The table below lists the effective hole mass and minimum direct gap of 8 crystals of four elements, as I calculated them with PBEsol in CP2K. I had relaxed the crystal structures with r2SCAN before these calculations. The mean atomic mass in the table is not a calculated result. It follows from the formula.

| crystal | mean atomic mass (u) | hole mass (mₑ) | minimum direct gap (eV) |
|---|---|---|---|
| ZrAl2PbO6 (I-42m) | 44.8 | 0.7 | 2.7 |
| Rb2AgBiCl6 (Fm-3m) | 70.0 | 0.4 | 2.7 |
| Lu3Y3Ta2O14 (C2) | 62.6 | 1.7 | 3.6 |
| BaHfTi2O7 (Imma) | 47.6 | 0.7 | 2.5 |
| CsLuBr2Cl2 (R3m) | 89.8 | 2.1 | 4.3 |
| LaYTa2O8 (C2) | 59.8 | 2.0 | 4.1 |
| GaPbBO4 (Pnma) | 50.2 | 2.8 | 3.2 |
| Rb2AgSbCl6 (Fm-3m) | 61.3 | 0.4 | 2.2 |

Of the crystals listed, CsLuBr2Cl2 has the largest minimum direct gap (4.3 eV) and Rb2AgSbCl6 the smallest minimum direct gap (2.2 eV). I find that a larger minimum direct gap usually goes with a larger effective hole mass here. I note LaYTa2O8 and GaPbBO4 as one departure from the rule. The minimum direct gap of LaYTa2O8 (4.1 eV) is larger than that of GaPbBO4 (3.2 eV), and still its effective hole mass, 2.0 mₑ, is smaller than 2.8 mₑ.